Table of band gaps for crystals that contain bromine

Listed are 9 crystals that contain bromine and their band gaps. The calculations used PBE and were carried out in FLEUR. The crystal structures were relaxed beforehand with PBEsol. The mean atomic mass is taken from the formula of each crystal. It is not a result of the calculations.

```
crystal                     band gap (eV)  mean atomic mass (u)
Li2Br3 (R-3c)                        0.00                 50.72
FeNiSbBr (P3m1)                      0.00                 79.05
CsHgBr3 (cubic perovskite)           0.00                114.64
CsHfBr3 (P6_3/mmc)                   0.00                110.22
CsPbI2Br (P4/mmm)                    1.29                134.76
NaBr (rock salt)                     4.21                 51.45
Na5BrCl4 (R-3m)                      4.31                 33.67
Na2BrCl (P4/mmm)                     4.61                 40.33
LiBr (zinc blende)                   5.00                 43.42
```

Of the crystals listed, 3 contain sodium. Their mean band gap is 4.38 eV, while the remaining crystals average 1.05 eV. Crystals with a larger band gap tend to have a lower mean atomic mass. Not every crystal fits. CsPbI2Br has the larger band gap (1.29 eV, against 0.00 eV for Li2Br3) but the higher mean atomic mass (134.76 u, against 50.72 u). Band gaps from PBE usually fall short of measured values.